For 6 crystals of space group R3m, density, maximum zone-centre phonon frequency without LO shift and mean nearest-neighbour distance were calculated with PET-OMat-S in UPET 0.3.1 and are tabulated below.

| crystal | density (g/cm³) | max. phonon at Γ, no LO shift (cm⁻¹) | mean nearest-neighbour distance (Å) |
|---|---|---|---|
| AlCo8Mo3 | 9.12 | 401.02 | 2.45 |
| Zn4SnTeSe4 | 4.52 | 242.78 | 2.50 |
| CrCd2FePt2 | 9.72 | 189.68 | 2.69 |
| Sc3HfRu8 | 9.48 | 292.46 | 2.73 |
| Mg3HgTe3Se | 4.60 | 269.04 | 2.77 |
| SnPbTeS | 6.72 | 160.89 | 3.02 |

No clear link between the mean nearest-neighbour distance and the density appears here. With 9.72 g/cm³, CrCd2FePt2 tops the table in density. At the bottom is Zn4SnTeSe4, with 4.52 g/cm³. For the 3 entries that contain tellurium, the mean density comes to 5.28 g/cm³, compared with 9.44 g/cm³ for the rest.